This table gives calculated values of the volume per atom, bulk modulus and density for 7 crystals of two elements. The calculations were carried out with PBE+D3 in Quantum ESPRESSO 7.5.

| crystal | volume per atom (Å³) | bulk modulus (GPa) | density (g/cm³) |
|---|---|---|---|
| BaIn2 (P4/nmm) | 34.097 | 28.8 | 5.957 |
| AgI (rock salt) | 27.892 | 39.4 | 6.988 |
| AgCl (rock salt) | 21.102 | 50.3 | 5.639 |
| Au3As (Cu3Au type) | 17.630 | 132.8 | 15.678 |
| AlN (wurtzite) | 10.525 | 200.4 | 3.233 |
| AlN (NiAs type) | 8.520 | 247.9 | 3.995 |
| AlN (rock salt) | 8.329 | 262.3 | 4.086 |

- In this table, the ranking by bulk modulus is the ranking by volume per atom turned around.
- Grouping the table shows a difference in bulk modulus: a mean of 236.9 GPa for the 3 crystals that contain aluminium, and 62.8 GPa for the rest.
- The highest bulk modulus in the table belongs to AlN (rock salt) (262.3 GPa), while BaIn2 has the lowest (28.8 GPa).